The elastic constant C44 and longitudinal speed of sound of 19 crystals of space group P4/mmm that contain cobalt are tabulated below. I obtained them from calculations with SevenNet-l3i5, carried out in SevenNet.

| crystal | C44 (GPa) | longitudinal speed of sound (km/s) |
|---|---|---|
| Al2CoRu | 79.97 | 6.59 |
| TiAlCo2 | 69.64 | 6.44 |
| Al2CoRh | 94.58 | 6.42 |
| Co2RuMo | 145.20 | 6.07 |
| TiNbAl5Co | 42.75 | 6.02 |
| Co2Ni5Pt | 137.95 | 5.84 |
| CoNi6Pd | 99.21 | 5.83 |
| MnFeCo6 | 144.21 | 5.62 |
| Fe5Co4Pt | 133.22 | 5.53 |
| NbCo2Rh | 79.55 | 5.32 |
| Ba2TaCoO6 | 78.02 | 5.30 |
| Co2NiPt | 113.30 | 5.29 |
| NbCo2Ru | 58.46 | 5.22 |
| Co2NiSn | 85.15 | 5.08 |
| TaCo2Cu | 92.83 | 5.04 |
| Mn2CoPt | 104.47 | 4.89 |
| TaCo2Rh | 82.12 | 4.82 |
| TaCo2Ru | 59.61 | 4.74 |
| HfCoPt6 | 97.44 | 4.27 |

Of all entries, Co2RuMo shows the highest elastic constant C44 (145.20 GPa), while TiNbAl5Co shows the lowest elastic constant C44 (42.75 GPa). Comparing longitudinal speed of sound with elastic constant C44 across these crystals gives no recognisable trend. CoNi6Pd and HfCoPt6 differ little in elastic constant C44 (99.21 GPa versus 97.44 GPa) and clearly in longitudinal speed of sound (5.83 km/s versus 4.27 km/s). Averaged over the 3 crystals that contain niobium, the elastic constant C44 is 60.25 GPa, against 101.06 GPa for the rest.